# A comparison of elastic constant C33 and transverse speed of sound in crystals of space group P6_3/mmc

The table gives calculated values of the elastic constant C33 and transverse speed of sound for 14 crystals of space group P6_3/mmc. The calculations were done in the unnamed plane-wave code with PBEsol.

```
crystal   C33 (GPa)  transverse speed of sound (km/s)
TlBiS2        69.20                              1.69
MgCuP        100.14                              2.69
ScInCu       105.23                              2.59
Ti2InB       214.24                              3.52
Zr2TlC       227.12                              3.00
Zr2InC       233.11                              3.53
Zr2GaC       235.97                              3.75
Zr2AlC       236.55                              4.23
MnAl2Si      254.36                              4.60
Nb2Al3Ni     313.21                              4.28
Nb3Al3C5     351.59                              5.18
Nb3AlC2      351.75                              4.60
Ta2Al3Pt     372.00                              3.15
ZrHfN2       504.76                              4.22
```

Of the crystals in the table, ZrHfN2 has the highest elastic constant C33, at 504.76 GPa, and TlBiS2 has the lowest elastic constant C33, at 69.20 GPa. When the crystals are compared, those with a higher transverse speed of sound usually also show a higher elastic constant C33, though there may be exceptions. Zr2AlC departs from this tendency: its transverse speed of sound is higher than that of Ta2Al3Pt (4.23 km/s against 3.15 km/s), yet its elastic constant C33 is lower (236.55 GPa against 372.00 GPa). The series Zr2AlC 236.55 GPa, Zr2GaC 235.97 GPa, Zr2InC 233.11 GPa, Zr2TlC 227.12 GPa changes only one element, which moves down a group of the periodic table. The elastic constant C33 decreases at each step.